For 10 crystals that contain tin, the effective hole mass and formation energy listed in the table are results of calculations carried out with the unnamed plane-wave code at the PBE level. The mean atomic mass given in the table is not a calculated result but follows directly from the chemical formula.

| crystal | structure | hole mass (mₑ) | mean atomic mass (u) | formation energy (eV/atom) |
|---|---|---|---|---|
| Si2GeSnO8 | Cmmm | 1.39 | 31.29 | −1.995 |
| Si2Ge3SnN8 | R-3m | 0.69 | 36.06 | −0.061 |
| Ti2Ge3SnO9 | P4/mmm | 1.37 | 38.42 | −1.629 |
| Ti2Sn3O10 | P-42_1m | 2.40 | 40.79 | −2.156 |
| Si2SnC | Pmn2_1 | 0.21 | 46.72 | 0.335 |
| SnO2 | rutile | 1.50 | 50.24 | −1.613 |
| Si7Ge8Sn | Cm | 0.12 | 56.02 | 0.044 |
| SnC | P6_3mc | 0.19 | 65.36 | 0.750 |
| MgSnBi2O6 | Cm | 1.60 | 65.70 | −1.564 |
| CdSn4Te2S3 | R3m | 0.34 | 93.86 | −0.351 |

- At one end of the range of formation energies stands SnC with 0.750 eV/atom, at the other Ti2Sn3O10 with −2.156 eV/atom.
- The data suggest that the effective hole mass is generally smaller in crystals whose formation energy is higher.
- One pair that goes against it is MgSnBi2O6 and Si2GeSnO8. Although MgSnBi2O6 has the higher formation energy, −1.564 eV/atom compared with −1.995 eV/atom, its effective hole mass of 1.60 mₑ is larger than the 1.39 mₑ of Si2GeSnO8.
- Averaged over the 5 crystals that contain oxygen, the formation energy is −1.791 eV/atom, while the other crystals average 0.143 eV/atom.